For 8 crystals of three elements, I calculated the effective electron mass and volume per atom with r2SCAN+D3(BJ)-ATM in the unnamed code. The results are in the table below. I should add that the mean atomic mass comes from the formula, not from the calculations.

| crystal | structure | electron mass (mₑ) | mean atomic mass (u) | volume per atom (Å³) |
|---|---|---|---|---|
| MgCdSe2 | P-4m2 | 0.170 | 74 | 27.2 |
| LaGaO3 | R-3c | 0.486 | 51 | 11.7 |
| MgCdO2 | I-42d | 0.275 | 42 | 13.7 |
| Sn2CO6 | C222 | 0.426 | 38 | 16.3 |
| Ge2CO6 | C222 | 0.480 | 28 | 12.9 |
| MgSiO3 | C2/m | 0.440 | 20 | 9.9 |
| Te2H16C11 | P-1 | 2.499 | 14 | 10.4 |
| Na3LiH4 | Pm-3m | 0.626 | 10 | 12.2 |

Crystals with a higher mean atomic mass tend, on the whole, to have a smaller effective electron mass. This does not hold for LaGaO3 and Sn2CO6. The mean atomic mass of LaGaO3 is higher, at 51 u against 38 u, but its effective electron mass is larger, at 0.486 mₑ against 0.426 mₑ.